Listed are 9 crystals of three elements together with their Debye temperature, minimum optical phonon frequency and longitudinal speed of sound. The numbers come from calculations with PET-OMat-S, run in UPET 0.3.1.

```
crystal    structure  elastic Debye temperature (K)  min. optical phonon at Γ (cm⁻¹)  longitudinal speed of sound (km/s)
CoNi4Si10       I4/m                            435                           161.79                               6.502
HfTi4N5         I4/m                            688                           157.14                               7.962
VSiGe           F222                            590                           129.24                               7.077
CoNiCu2         Pmm2                            407                           112.47                               5.383
Ru2SiGe       P2_1/m                            434                           111.13                               5.946
SrMgO2          Pnma                            528                            80.02                               6.490
InBSb2           R3m                            184                            35.72                               3.358
Al4GaSb5         R3m                            271                            34.81                               4.456
Ge4Sn3S7        C2/m                            302                           -95.95                               4.310
```

The longitudinal speed of sound spans a range from 3.358 km/s for InBSb2 up to 7.962 km/s for HfTi4N5, which mark the lowest and highest values in the set. The longitudinal speed of sound mostly follows the Debye temperature. Crystals whose Debye temperature is higher generally show a higher longitudinal speed of sound. Compare SrMgO2 with CoNi4Si10. The Debye temperature is 528 K for SrMgO2 and 435 K for CoNi4Si10, so SrMgO2 has the higher Debye temperature. Even so, its longitudinal speed of sound is lower: 6.490 km/s against 6.502 km/s. A word on the phonon frequencies listed here: any negative number marks an imaginary frequency, which tells us the structure is unstable in this form.